**A table of crystals of four elements with maximum zone-centre phonon frequency without LO shift, mean nearest-neighbour distance and density**

We ran SevenNet-l3i5+D3(BJ) in SevenNet on 18 crystals of four elements. What came out is the maximum zone-centre phonon frequency without LO shift, mean nearest-neighbour distance and density you see in the table. The mean atomic mass is just the formula, worked out. No calculation needed.

\begin{tabular}{lrrrr}
\hline
crystal & max. phonon at Γ, no LO shift (cm⁻¹) & mean nearest-neighbour distance (Å) & mean atomic mass (u) & density (g/cm³) \\
\hline
ZrHfPb2O6 (P4mm) & 772.3 & 2.1430 & 78.01 & 8.89 \\
Zn3CdHg2O6 (Cm) & 531.0 & 2.0553 & 67.14 & 7.67 \\
WMoSe2S2 (P-6m2) & 455.8 & 2.4734 & 83.64 & 7.50 \\
InBiTeSe2 (R3m) & 170.0 & 2.8873 & 121.87 & 7.29 \\
Ba2ZrHfO6 (P4/mmm) & 714.5 & 2.2687 & 64.04 & 7.14 \\
In2Cd3SnO8 (Cm) & 660.8 & 2.1207 & 58.11 & 6.63 \\
Sr2HfTiO6 (I4/m) & 815.3 & 2.1102 & 49.76 & 6.44 \\
BaZrSn2O7 (Imma) & 801.4 & 2.1222 & 52.54 & 6.38 \\
Sr3HfTiO7 (I4mm) & 688.3 & 2.1348 & 50.10 & 5.98 \\
SiGeSn2O8 (I-4m2) & 954.0 & 1.7670 & 38.84 & 5.73 \\
GaInAsP (Pmm2) & 334.0 & 2.4514 & 72.61 & 5.00 \\
Y2ScAlN4 (P-42m) & 600.5 & 2.0527 & 38.22 & 4.23 \\
Al2BiPO8 (P222) & 1036.6 & 1.7350 & 35.16 & 3.86 \\
ZrSi3Sn2O12 (P1) & 1064.9 & 1.7180 & 33.60 & 3.79 \\
Mg2TiGeO6 (Cc) & 887.2 & 1.8235 & 26.51 & 3.61 \\
NaCuH2S2 (Pm) & 2575.6 & 1.7270 & 25.45 & 2.79 \\
RbGaH8N4 (P4/n) & 3477.9 & 1.2237 & 15.66 & 2.53 \\
LiScH2F2 (R3m) & 1378.0 & 2.0590 & 15.32 & 2.45 \\
\hline
\end{tabular}

Which crystal has the highest maximum zone-centre phonon frequency without LO shift? That's RbGaH8N4, at 3477.9 cm⁻¹. The lowest belongs to InBiTeSe2, at 170.0 cm⁻¹. The maximum zone-centre phonon frequency without LO shift and the mean atomic mass mostly pull in opposite directions. The crystals with the higher maximum zone-centre phonon frequency without LO shift tend to have the lower mean atomic mass. The trend isn't perfect. Compare ZrHfPb2O6 with Y2ScAlN4. Maximum zone-centre phonon frequency without LO shift: 772.3 cm⁻¹ and 600.5 cm⁻¹. Mean atomic mass: 78.01 u and 38.22 u. So ZrHfPb2O6 has the higher maximum zone-centre phonon frequency without LO shift, but its mean atomic mass is higher. Now group them. Crystals that contain hydrogen: 3 of them, mean maximum zone-centre phonon frequency without LO shift 2477.2 cm⁻¹. All the others: mean maximum zone-centre phonon frequency without LO shift 699.1 cm⁻¹.